# Calculated band gap and volume per atom for crystals that contain sodium

The table lists the band gap and volume per atom of 7 crystals that contain sodium, calculated with r2SCAN in GPAW 26.7.0.

| crystal | structure | band gap (eV) | volume per atom (Å³) |
|---|---|---|---|
| NaS | CsCl type | 0.000 | 19.215 |
| NaAlSi | P4/nmm | 0.000 | 20.664 |
| NaTlO2 | R-3m | 1.080 | 13.431 |
| NaMgSb | P6_3mc | 1.293 | 32.302 |
| NaMgP | P6_3mc | 1.311 | 24.866 |
| Na6ZnSe3S | P6_3mc | 2.478 | 23.628 |
| Na3LiI4 | Pm-3m | 4.527 | 32.407 |

With 32.407 Å³, Na3LiI4 shows the largest volume per atom of the crystals listed, whereas NaTlO2 shows the smallest volume per atom, 13.431 Å³. The data show a tendency for the band gap to be larger in crystals whose volume per atom is larger. NaMgSb and Na6ZnSe3S depart from this tendency. NaMgSb has the larger volume per atom (32.302 Å³ against 23.628 Å³), yet its band gap (1.293 eV) is smaller than that of Na6ZnSe3S (2.478 eV).